## Maximum gap near the Fermi level, change in volume per atom and substitution energy of point defects in crystals that contain phosphorus: Calculated Values

The maximum gap near the Fermi level, change in volume per atom and substitution energy of 9 point defects in crystals that contain phosphorus were computed in VASP at the PBE level and are listed here.

| crystal | crystal structure | defect | max. gap near the Fermi level (eV) | change in volume (%) | substitution energy (eV) |
|---|---|---|---|---|---|
| Al2Ga2P3N | C2 | Si-doped, cell of 32 atoms | 0.21 | 4.556 | 2.74 |
| Al3InSb2AsP | Pmm2 | Te-doped, cell of 32 atoms | 0.41 | 2.373 | 0.74 |
| Ga2AsP | R3m | Cd-doped, cell of 28 atoms | 0.48 | 1.396 | 1.37 |
| Al4AsP3 | Amm2 | Hg-doped, cell of 32 atoms | 1.19 | 1.259 | 2.39 |
| BP | wurtzite | As-doped, cell of 36 atoms | 1.08 | 0.969 | 0.91 |
| Mg3P2 | Ia-3 | As-doped, cell of 40 atoms | 1.55 | 0.618 | 0.17 |
| K2PH4N | Pm | Ba-doped, cell of 32 atoms | 1.86 | 0.296 | -0.17 |
| Al2AsP | P-4m2 | Ga-doped, cell of 32 atoms | 1.27 | 0.036 | 0.37 |
| Al3Ga3AsP5 | Cm | Zn-doped, cell of 24 atoms | 1.18 | -0.273 | 1.24 |

The substitution energy ranges from -0.17 eV for Ba-doped K2PH4N to 2.74 eV for Si-doped Al2Ga2P3N. Crystals with a higher substitution energy mostly have a smaller maximum gap near the Fermi level.

Compare Hg-doped Al4AsP3 with Te-doped Al3InSb2AsP: the substitution energy is 2.39 eV against 0.74 eV, while the maximum gap near the Fermi level is 1.19 eV against 0.41 eV, so Hg-doped Al4AsP3 has the larger maximum gap near the Fermi level despite the higher substitution energy. Of the crystals listed, 3 contain gallium. Their mean substitution energy is 1.78 eV, while that of the others is 0.73 eV. The energies describe neutral defects, with atoms exchanged with the pure elements.